### Computed density of states near the Fermi level, mean nearest-neighbour distance, Fermi velocity and band gap of crystals with the zinc-blende structure

The following table holds the density of states near the Fermi level, mean nearest-neighbour distance, Fermi velocity and band gap of 8 crystals with the zinc-blende structure. Each value was obtained from an MS2 calculation in GPAW 26.7.0.

| crystal | DOS within 0.2 eV of the Fermi level (states/eV per atom) | mean nearest-neighbour distance (Å) | mean Fermi velocity (×10⁵ m/s) | band gap (eV) |
|---|---|---|---|---|
| GePb | 0.153 | 2.72 | 8.165 | 0.0 |
| AgTe | 0.788 | 2.68 | 6.153 | 0.0 |
| PdTe | 0.777 | 2.57 | 7.695 | 0.0 |
| AgSe | 0.868 | 2.54 | 5.169 | 0.0 |
| NbGe | 0.967 | 2.51 | 3.355 | 0.0 |
| AgS | 0.901 | 2.45 | 4.749 | 0.0 |
| TaC | 0.346 | 2.08 | 7.152 | 0.0 |
| LiO | 1.921 | 1.92 | 1.622 | 0.0 |

Among these crystals, GePb reaches the largest mean nearest-neighbour distance. The crystal with the smallest mean nearest-neighbour distance is LiO. Where the Fermi velocity is higher, the mean nearest-neighbour distance is usually larger too. Compare TaC with AgSe. The Fermi velocity is 7.152 ×10⁵ m/s for TaC and 5.169 ×10⁵ m/s for AgSe. The mean nearest-neighbour distance, however, is 2.08 Å for TaC and 2.54 Å for AgSe, so it is smaller for TaC. The series AgS 2.45 Å, AgSe 2.54 Å, AgTe 2.68 Å replaces one element by its heavier homologues. Each replacement raises the mean nearest-neighbour distance.